The shear modulus and c-axis product of resistivity and mean free path of crystals of space group P4/mmm compared

The table below lists the shear modulus and c-axis product of resistivity and mean free path of 11 crystals of space group P4/mmm, all calculated with PBE in GPAW.

| crystal | shear modulus (GPa) | c-axis product of resistivity and mean free path (×10⁻¹⁶ Ω m²) |
|---|---|---|
| AgAu | 27 | 10.339 |
| CuAu | 35 | 9.195 |
| AgPt | 42 | 16.686 |
| ZnPd | 49 | 7.560 |
| CoCu | 54 | 8.512 |
| NiCu | 62 | 9.137 |
| ZnNi | 63 | 6.563 |
| ZnPt | 64 | 8.080 |
| ZrVC2 | 172 | 7.815 |
| ZrHfC2 | 173 | 28.497 |
| TiNbC2 | 210 | 9.365 |

Sorting the crystals by c-axis product of resistivity and mean free path leaves the shear modulus scattered, so within this table the two are not clearly related. Although the c-axis product of resistivity and mean free path of CuAu (9.195 ×10⁻¹⁶ Ω m²) is close to that of TiNbC2 (9.365 ×10⁻¹⁶ Ω m²), the two crystals differ clearly in shear modulus, with 35 GPa and 210 GPa.